**Computed minimum direct gaps for crystals of space group I-4**

Listed below are 14 crystals of space group I-4 together with their minimum direct gaps. These values were obtained from calculations with HSE06 performed in VASP 6.6.1. These calculations were performed on structures relaxed in advance with PBEsol. The mean atomic mass required no calculation of the crystal and was obtained from the formula alone.

| crystal | minimum direct gap (eV) | mean atomic mass (u) |
|---|---|---|
| AlPO4 | 7.6 | 20.33 |
| Si4GeC5 | 3.0 | 24.50 |
| ZrSi5N8 | 4.7 | 24.55 |
| GaPO4 | 7.0 | 27.45 |
| HfSi5N8 | 4.8 | 30.78 |
| LiZnPS4 | 4.2 | 33.08 |
| Zr2HfTiO8 | 5.2 | 44.73 |
| BaCaWMoO8 | 5.3 | 48.77 |
| BaSrWMoO8 | 5.6 | 52.73 |
| LiZnPSe4 | 3.0 | 59.88 |
| CuAuRe2O8 | 1.9 | 63.41 |
| In5AsP4 | 1.3 | 77.29 |
| LiZnPTe4 | 1.8 | 87.67 |
| CaGaInTe4 | 1.4 | 105.00 |

A tendency was apparent for the minimum direct gap to be smaller in crystals whose mean atomic mass was higher. This did not hold for BaSrWMoO8 and Si4GeC5. The mean atomic mass of BaSrWMoO8, 52.73 u, exceeded that of Si4GeC5, 24.50 u, but the minimum direct gap of BaSrWMoO8 was larger, at 5.6 eV against 3.0 eV.